Listed below are 7 sheets that contain tin with their electron affinity, band gap and ionisation energy, all calculated with optB88-vdW using VASP 6.6.1. The structures were not relaxed with the method used here but with PBE+D3(BJ).

```
crystal,form,electron affinity (eV),band gap (eV),ionisation energy (eV)
SnO,4 layers,3.55,1.59,5.145
PtSnSe4,single layer,4.90,0.78,5.678
GeSnSe4,single layer,5.76,0.19,5.951
HfSn2Se6,2 layers,5.80,0.25,6.050
PtSnS4,3 layers,5.37,0.86,6.230
SnPbI6,2 layers,5.62,0.68,6.295
SnSeS,2 layers,5.59,0.76,6.327
```

The band gap ranges from 0.19 eV for GeSnSe4 to 1.59 eV for SnO. In general, the electron affinity is smaller where the band gap is larger. The tendency does not hold for HfSn2Se6 and GeSnSe4. Although HfSn2Se6 has a larger band gap, 0.25 eV against 0.19 eV, its electron affinity of 5.80 eV is larger than the 5.76 eV of GeSnSe4. The mean band gap is 0.49 eV for the 4 crystals that contain selenium and 1.04 eV for the others.